### A survey of defect formation energy and maximum shift of a host atom in germanium vacancies in crystals that contain germanium

Calculations with PET-MAD-S 1.6 in UPET 0.3.1 supplied the defect formation energy and maximum shift of a host atom for the 16 germanium vacancies in crystals that contain germanium listed here.

| crystal | crystal structure | defect | defect formation energy (eV) | max. shift of a host atom (Å) |
|---|---|---|---|---|
| Si4Ge | Cm | Ge vacancy (site 2 of 2), cell of 29 atoms | 4.00 | 0.422 |
| Si3Ge5 | Pmm2 | Ge vacancy (next to 1 Ge and 3 Si), cell of 31 atoms | 3.53 | 0.442 |
| SiGe3 | Imm2 | Ge vacancy (next to 2 Ge and 2 Si), cell of 31 atoms | 3.10 | 0.535 |
| SiGe | P6_3mc | Ge vacancy (site 2 of 2), cell of 31 atoms | 3.05 | 0.304 |
| SiGe7 | C2/m | Ge vacancy (site 4 of 5), cell of 31 atoms | 2.79 | 0.380 |
| Si3Ge4 | R3m | Ge vacancy (site 6 of 8), cell of 41 atoms | 2.71 | 2.152 |
| Ge7Sn | P3m1 | Ge vacancy (site 1 of 7), cell of 31 atoms | 2.60 | 0.405 |
| Ti3Co3SiGe2 | P-6 | Ge vacancy (next to 6 Co and 3 Ti), cell of 26 atoms | 2.47 | 0.598 |
| Si3Ge3Sn2 | Cm | Ge vacancy (next to 2 Ge and 2 Si), cell of 31 atoms | 2.05 | 2.174 |
| Si4Ge3Sn3 | R3m | Ge vacancy (next to 1 Ge and 3 Sn), cell of 29 atoms | 1.57 | 0.475 |
| Ti4Si3Ge | Fmmm | Ge vacancy, cell of 31 atoms | 1.51 | 0.081 |
| WGe2 | I4/mmm | Ge vacancy, cell of 47 atoms | 0.89 | 0.476 |
| Ge2SnTe3 | Cm | Ge vacancy (site 2 of 2), cell of 23 atoms | −0.07 | 0.273 |
| Ge2TeSe | P3m1 | Ge vacancy (site 4 of 6), cell of 35 atoms | −0.32 | 0.368 |
| Si2GeC | P3m1 | Ge vacancy, cell of 35 atoms | −0.44 | 0.519 |
| Si3GeSnC3 | P3m1 | Ge vacancy, −1.5% biaxial strain in the (0001) plane, cell of 31 atoms | −1.25 | 0.442 |

In this table, the defect formation energy and the maximum shift of a host atom show no clear relation to each other. The largest maximum shift of a host atom in the table belongs to the Ge vacancy in Si3Ge3Sn2 (2.174 Å), the smallest to the Ge vacancy in Ti4Si3Ge (0.081 Å). Only neutral defects are treated, and the energies assume that atoms are exchanged with the pure elements.